Each of the 12 crystals of space group P-62m that contain germanium below is given with its formation energy and lattice parameter a. These were calculated with PBEsol in VASP.

| crystal | formation energy (eV/atom) | a (Å) |
|---|---|---|
| Ti3Pt3Si2Ge | -0.95 | 6.400 |
| PdPtGe | -0.52 | 6.594 |
| NbCrGe | -0.33 | 6.690 |
| CaInGe | -0.48 | 7.394 |
| CoMoGe | -0.17 | 6.004 |
| ScAgGe | -0.63 | 6.813 |
| Pd6Si2Ge | -0.68 | 6.540 |
| HfRhGe | -0.93 | 6.536 |
| NiPdGe | -0.38 | 6.845 |
| Zr6NiGe2 | -0.62 | 7.475 |
| Ni6Si2Ge | -0.52 | 6.434 |
| TiPdGe | -0.75 | 6.554 |

- No clear link between lattice parameter a and formation energy appears in these data.
- The lattice parameter a is largest for Zr6NiGe2 (7.475 Å) and smallest for CoMoGe (6.004 Å).
- Ti3Pt3Si2Ge and Ni6Si2Ge nearly match in lattice parameter a, at 6.400 Å and 6.434 Å. They differ clearly in formation energy, at -0.95 eV/atom and -0.52 eV/atom.